Results for elemental crystals: density of states near the Fermi level, elastic constant C11, volume per atom and density

For 10 elemental crystals, the density of states near the Fermi level, elastic constant C11, volume per atom and density were calculated with PW91 using GPAW. The results are tabulated below.

| crystal | structure | DOS within 0.2 eV of the Fermi level (states/eV per atom) | C11 (GPa) | volume per atom (Å³) | density (g/cm³) |
|---|---|---|---|---|---|
| Sn | diamond | 0.1 | 56 | 36.410 | 5.4 |
| Ag | bcc | 0.3 | 85 | 17.918 | 10.0 |
| Au | fcc | 0.3 | 153 | 18.222 | 17.9 |
| Mo | bcc | 0.6 | 453 | 15.777 | 10.1 |
| Ir | fcc | 0.9 | 580 | 14.496 | 22.0 |
| Fe | bcc | 1.0 | 281 | 11.463 | 8.1 |
| Ta | bcc | 1.4 | 264 | 18.251 | 16.5 |
| Rh | fcc | 1.4 | 401 | 14.182 | 12.0 |
| Nb | bcc | 1.5 | 243 | 18.001 | 8.6 |
| Ti | fcc | 1.7 | 130 | 17.260 | 4.6 |

The highest elastic constant C11 in the table was found for Ir, at 580 GPa. The lowest elastic constant C11 was that of Sn, at 56 GPa. In most cases, a crystal with a larger volume per atom showed a lower elastic constant C11. Against this tendency, the elastic constant C11 of Ta (264 GPa) was higher than that of Ag (85 GPa), even though Ta had the larger volume per atom (18.251 Å³ against 17.918 Å³).

PW91 usually gives volumes slightly larger than measured, and so densities slightly too low.